Crystals that contain niobium compared by mean nearest-neighbour distance and formation energy

Calculations with PBEsol in VASP 6.6.1 provide the mean nearest-neighbour distance and formation energy of the 20 crystals that contain niobium shown in the table below. Unlike the other quantities, the mean atomic mass is not calculated but derived from the chemical formula. Calculations such as these do not indicate whether all of the crystals can be made. Certain of them exist solely on paper.

\begin{tabular}{lrrrr}
\hline
crystal & structure & mean atomic mass (u) & mean nearest-neighbour distance (Å) & formation energy (eV/atom) \\
\hline
Nb3Tl & Pm-3n & 120.8 & 2.72 & 0.1424 \\
TiTaNb2 & P4mm & 103.7 & 2.81 & 0.0327 \\
TaNb3Se16I2 & I222 & 89.9 & 2.52 & -0.5974 \\
Ta5NbC3N3 & Imm2 & 89.6 & 2.10 & -0.8075 \\
ScNbAlGaSb2 & Cm & 79.7 & 2.81 & -0.3426 \\
Ta3Nb2C5 & Immm & 78.9 & 2.22 & -0.6598 \\
NbCuSe3 & C2/m & 78.7 & 2.36 & -0.3668 \\
TaNbC2 & Cm & 74.5 & 2.21 & -0.6602 \\
TiTa2Nb2N5 & R-3m & 66.6 & 2.17 & -1.3171 \\
Nb2BP & P6\_3/mmc & 56.9 & 2.34 & -0.9112 \\
La3NbO7 & Pnma & 56.5 & 2.15 & -3.4175 \\
Li2TaNbP2Cl2 & P-6m2 & 52.6 & 2.47 & -0.6543 \\
Ba2NbFeO6 & Fm-3m & 51.9 & 2.17 & -2.6414 \\
ZrHfNb2O8 & I-4 & 48.6 & 2.01 & -3.0069 \\
BaSrTiNbO6 & P4/mmm & 46.2 & 2.14 & -3.1303 \\
Nb4S5O5 & P-1 & 43.7 & 2.05 & -1.5355 \\
Zr2NbSnO8 & P-4m2 & 43.5 & 2.05 & -2.7956 \\
TiNbN2 & P-6 & 42.2 & 2.03 & -1.4688 \\
TiNb2Al9 & C2/m & 39.7 & 2.70 & -0.4236 \\
Ti3NbO8 & P6\_3mc & 30.4 & 1.95 & -2.9600 \\
\hline
\end{tabular}

As a rule, though with some exceptions, the crystals with a larger mean nearest-neighbour distance are also those with a higher formation energy. La3NbO7 departs from this trend. Its mean nearest-neighbour distance is larger than that of TiNbN2 (2.15 Å against 2.03 Å), yet its formation energy is lower (-3.4175 eV/atom against -1.4688 eV/atom). With a mean nearest-neighbour distance of 2.17 Å, TiTa2Nb2N5 closely matches BaSrTiNbO6 (2.14 Å), but the formation energy of TiTa2Nb2N5, -1.3171 eV/atom, is clearly distinct from the -3.1303 eV/atom of BaSrTiNbO6.